For each of 6 sheets that contain oxygen, the workflow calculated the layer spacing, ionisation energy and band gap with rVV10, using the unnamed plane-wave code. The results are collected in the following table.

| crystal | form | layer spacing (Å) | ionisation energy (eV) | band gap (eV) |
|---|---|---|---|---|
| CrH2O2 | 2 layers | 5.658 | 2.79 | 0.170 |
| Tl2O | 2 layers | 6.413 | 4.88 | 0.887 |
| AgNO2 | 2 layers | 3.564 | 6.64 | 1.104 |
| PdN2O6 | 2 layers | 4.594 | 7.13 | 1.443 |
| TiGeO3 | 2 layers | 6.393 | 5.53 | 1.622 |
| ZnWO4 | 3 layers | 6.360 | 7.67 | 3.119 |

The largest band gap in this set belongs to ZnWO4 (3.119 eV), and the smallest band gap belongs to CrH2O2 (0.170 eV). Across the table, crystals with a larger band gap mostly have a higher ionisation energy as well, although the link is not strict. A counterexample appears with TiGeO3 and AgNO2: with 1.622 eV against 1.104 eV, TiGeO3 has the larger band gap, and still its ionisation energy is lower, at 5.53 eV compared with 6.64 eV.